Exercise: Poisson's ratio and Debye temperature for a set of crystals that contain aluminium

The values in the table were not taken from experiment but calculated with PET-OMAD-S in UPET: they gave the Poisson's ratio and Debye temperature of 16 crystals that contain aluminium.

| crystal | structure | Poisson's ratio | elastic Debye temperature (K) |
|---|---|---|---|
| AlCuPt | Imm2 | 0.3426 | 319.79 |
| Zr3Al | Pm-3n | 0.3177 | 306.63 |
| Al2In4PN5 | Cm | 0.3152 | 417.59 |
| AlTlSb2 | P-4m2 | 0.3080 | 186.56 |
| MgTiAl2N4 | P-6m2 | 0.2980 | 750.90 |
| AlInTl2Se4 | I-42m | 0.2962 | 159.73 |
| Al2Ga2In4Sb3As5 | Cm | 0.2881 | 244.42 |
| Li4AlAgSn2 | C2/m | 0.2848 | 248.09 |
| AlIn4Sb5 | Imm2 | 0.2819 | 202.29 |
| AlGa4In3As8 | Pm | 0.2797 | 275.37 |
| Al7SbAs5P | R3m | 0.2779 | 357.04 |
| AlGa3Sb3P | Pm | 0.2775 | 266.44 |
| AlGa3InSb5 | R3m | 0.2756 | 229.57 |
| Al3Ga3As2N4 | Cm | 0.2575 | 544.81 |
| AlCo | CsCl type | 0.2380 | 625.33 |
| TiAl3 | I4/mmm | 0.1769 | 644.18 |

In this set, the Poisson's ratio ranged from 0.1769 for TiAl3 to 0.3426 for AlCuPt. In this table, the Poisson's ratio and the Debye temperature showed no clear relation to each other. A useful comparison was that of MgTiAl2N4 with AlInTl2Se4. Their Poisson's ratios of 0.2980 and 0.2962 were almost equal, while their Debye temperatures of 750.90 K and 159.73 K were not.